### The effective electron mass and shear modulus of crystals of two elements from calculation

The calculations used PBE as implemented in Quantum ESPRESSO. They were carried out for 14 crystals of two elements. The table gives the resulting effective electron mass and shear modulus.

| crystal | structure | electron mass (mₑ) | shear modulus (GPa) |
|---|---|---|---|
| Al2O3 | R-3c | 0.373 | 146.60 |
| CdTe | zinc blende | 0.051 | 13.35 |
| SrI2 | fluorite | 0.535 | 6.88 |
| LiBr | rock salt | 0.350 | 16.18 |
| ZnTe | zinc blende | 0.079 | 22.64 |
| InP | zinc blende | 0.036 | 30.97 |
| PbF2 | fluorite | 0.688 | 22.80 |
| LiF | rock salt | 0.864 | 46.75 |
| NaBr | rock salt | 0.324 | 11.24 |
| BaO | rock salt | 0.509 | 35.38 |
| ScN | P6_3/mmc | 0.371 | 70.15 |
| Y2O3 | P-3m1 | 0.798 | 42.70 |
| ZnO | rock salt | 0.168 | 61.82 |
| MgSe | rock salt | 0.285 | 41.60 |

Sorted by shear modulus, the table starts with SrI2 at 6.88 GPa. It ends with Al2O3 at 146.60 GPa. The shear modulus and the effective electron mass show no clear relation in this table. The mean shear modulus is 71.62 GPa for the 4 crystals that contain oxygen. For the rest it is 28.26 GPa. A similar shear modulus does not imply a similar effective electron mass. ZnTe has 22.64 GPa and PbF2 has 22.80 GPa. The effective electron masses are 0.079 mₑ and 0.688 mₑ.